## Effective hole mass and minimum direct gap across crystals that contain phosphorus

Calculated effective hole mass and minimum direct gap for 16 crystals that contain phosphorus. Method: r2SCAN+D4. Code: the unnamed code. Not computed: mean atomic mass. It is fixed by the formula.

```
crystal      structure  hole mass (mₑ)  mean atomic mass (u)  minimum direct gap (eV)
B2PN             P-6m2            0.12                 16.65                    0.562
In2AsP           I-42d            0.11                 83.88                    0.601
GaIn2As2P           Cm            0.11                 80.03                    0.643
Al5Ga3As4P4         Cm            0.25                 47.98                    0.698
In3AsP2          I-4m2            0.13                 80.22                    0.739
Ba2Sr2P2O       I4/mmm            0.35                 75.41                    0.916
B2PN            Pmn2_1            0.35                 16.65                    0.943
Ga2In5P7           R3m            0.21                 66.45                    0.999
Al3In2As3P2        R3m            0.28                 59.73                    1.415
Ga2BP3            Imm2            0.25                 40.53                    1.420
Al2In3P5         I-4m2            0.28                 55.33                    1.661
AlGa4InP6           R3            0.31                 50.54                    1.730
Al4AsP3           Amm2            0.33                 34.47                    1.777
Al2InAsP2           Cm            0.29                 50.94                    2.008
Al4GaAsP4          R3m            0.35                 37.65                    2.313
Al2AsP             R3m            0.31                 39.96                    2.620
```

Split the table. The 8 crystals that contain aluminium have a mean effective hole mass of 0.30 mₑ. The remaining ones have 0.20 mₑ. Sorting by effective hole mass roughly sorts by minimum direct gap too. A larger effective hole mass mostly goes with a larger minimum direct gap. Not all pairs follow. For Ba2Sr2P2O, effective hole mass is 0.35 mₑ and minimum direct gap is 0.916 eV. For Al2In3P5, effective hole mass is 0.28 mₑ and minimum direct gap is 1.661 eV. So the larger effective hole mass comes with the smaller minimum direct gap here. B2PN (Pmn2_1) also goes against the trend when compared with Al2InAsP2. Its effective hole mass is larger (0.35 mₑ vs. 0.29 mₑ). Yet its minimum direct gap is smaller (0.943 eV vs. 2.008 eV).